The table below lists the surface energy and mean nearest-neighbour distance of 10 films that contain hafnium, calculated with PET-OMAD-S in UPET 0.3.1.

| crystal | crystal structure | film | surface energy (J/m²) | mean nearest-neighbour distance (Å) |
|---|---|---|---|---|
| HfSiC2(11-20) | P3m1 | 10.1 Å | 1.333 | 1.91 |
| ZrHfO4(100) | Pmmn | 3.6 Å | 0.987 | 1.98 |
| Hf2TiC3(10-10) | P-3m1 | 11.1 Å | 3.797 | 2.14 |
| ZrHf4C5(110) | C2/m | 9.3 Å | 3.685 | 2.17 |
| HfTiC2(010) | Pmmn | 6.8 Å | 1.903 | 2.17 |
| HfTaNbC3(010) | Imm2 | 6.7 Å | 1.753 | 2.19 |
| HfTiSi2(11-20) | R-3m | 3.8 Å | 2.021 | 2.48 |
| ZrHfS4(010) | P2_1/m | 5.6 Å | 1.110 | 2.49 |
| HfPdSi(001) | Pnma | 15.1 Å | 2.361 | 2.54 |
| HfTi2(11-20) | P-6m2 | 7.0 Å | 1.910 | 2.72 |

No clear connection between the surface energy and the mean nearest-neighbour distance can be seen among these crystals. The mean nearest-neighbour distance ranges from 1.91 Å for HfSiC2(11-20) to 2.72 Å for HfTi2(11-20).